Crystals that contain tin: minimum direct gap, Poisson's ratio and Young's modulus

I calculated the minimum direct gap, Poisson's ratio and Young's modulus of 6 crystals that contain tin with r2SCAN+D3(BJ)-ATM, using the unnamed plane-wave code, and collected the results in the following table.

| crystal | structure | minimum direct gap (eV) | Poisson's ratio | Young's modulus (GPa) |
|---|---|---|---|---|
| SiSn | wurtzite | 0.46 | 0.2315 | 104.4 |
| Ge3Sn3N8 | R-3m | 1.00 | 0.2262 | 350.9 |
| SnSeS | P3m1 | 1.78 | 0.2396 | 50.0 |
| SnO2 | rutile | 1.82 | 0.2979 | 255.9 |
| SnSiO4 | F-43m | 3.78 | 0.4041 | 67.6 |
| Si3SnO8 | Immm | 4.63 | 0.2539 | 409.7 |

When the crystals were compared, those with a higher Poisson's ratio mostly also had a larger minimum direct gap. This did not hold for SiSn and Ge3Sn3N8. The Poisson's ratio of SiSn was higher, 0.2315 against 0.2262, yet its minimum direct gap was smaller, 0.46 eV against 1.00 eV. Averaged over the 3 crystals that contain oxygen, the minimum direct gap was 3.41 eV. For the other crystals it was 1.08 eV. The minimum direct gap ranged from 0.46 eV for SiSn to 4.63 eV for Si3SnO8.